Poisson's ratio and maximum zone-centre phonon frequency without LO shift of crystals of the Cu3Au type that contain gold from calculation

In the following table you will find 12 crystals of the Cu3Au type that contain gold together with their Poisson's ratio and maximum zone-centre phonon frequency without LO shift. All of these numbers were calculated with PBEsol in Quantum ESPRESSO 7.5.

```
crystal,Poisson's ratio,"max. phonon at Γ, no LO shift (cm⁻¹)"
Au3Pb,0.47,112.5
InAu3,0.44,139.1
ZnAu3,0.43,153.8
Au3Pd,0.43,175.1
CdAu3,0.42,148.2
CuAu3,0.40,168.7
Zn3Au,0.40,183.3
AuPt3,0.38,187.6
Ag3Au,0.38,174.4
LiAu3,0.37,302.5
Cu3Au,0.35,228.7
Co3Au,0.28,239.5
```

Of all the crystals here, Au3Pb has the highest Poisson's ratio (0.47), while Co3Au has the lowest (0.28). Crystals with a higher maximum zone-centre phonon frequency without LO shift mostly have a lower Poisson's ratio. Au3Pd and CuAu3 go against this: with 175.1 cm⁻¹ against 168.7 cm⁻¹, Au3Pd has the higher maximum zone-centre phonon frequency without LO shift, while its Poisson's ratio (0.43) is higher than that of CuAu3 (0.40).